Values of net spin moments per atom for 12 crystals of four elements. They were calculated in SIESTA with LDA. Structures were relaxed with PBE before these calculations. Mean atomic mass does not depend on the calculations. The formula fixes it.

```json
[
  {"crystal": "MgCd2CuO4", "structure": "Amm2", "mean atomic mass (u)": 47.08, "net moment per atom (μB)": 0.00},
  {"crystal": "Al3In2CuO8", "structure": "Cm", "mean atomic mass (u)": 35.87, "net moment per atom (μB)": 0.00},
  {"crystal": "HfCrAlC", "structure": "P6_3mc", "mean atomic mass (u)": 67.37, "net moment per atom (μB)": 0.00},
  {"crystal": "Ti2IrRuO8", "structure": "Cmm2", "mean atomic mass (u)": 43.08, "net moment per atom (μB)": 0.00},
  {"crystal": "VAlCu4O6", "structure": "F222", "mean atomic mass (u)": 35.68, "net moment per atom (μB)": 0.03},
  {"crystal": "BaSrV2O6", "structure": "P-6m2", "mean atomic mass (u)": 42.28, "net moment per atom (μB)": 0.05},
  {"crystal": "LiMoP2O8", "structure": "P2_1/c", "mean atomic mass (u)": 24.40, "net moment per atom (μB)": 0.08},
  {"crystal": "Ca2TaVO6", "structure": "P4/mmm", "mean atomic mass (u)": 40.80, "net moment per atom (μB)": 0.17},
  {"crystal": "TiNbV2O8", "structure": "Pmmm", "mean atomic mass (u)": 30.89, "net moment per atom (μB)": 0.22},
  {"crystal": "LiCrC2O6", "structure": "R32", "mean atomic mass (u)": 17.90, "net moment per atom (μB)": 0.30},
  {"crystal": "V2GaAg4Si", "structure": "R-3m", "mean atomic mass (u)": 78.90, "net moment per atom (μB)": 0.58},
  {"crystal": "Fe2CoNi5Pt8", "structure": "I-42m", "mean atomic mass (u)": 126.55, "net moment per atom (μB)": 0.79}
]
```

The mean net spin moment per atom is 0.09 μB over the 9 crystals that contain oxygen. Over the others it is 0.46 μB. Mean atomic mass says little about net spin moment per atom in this set. No clear pattern shows.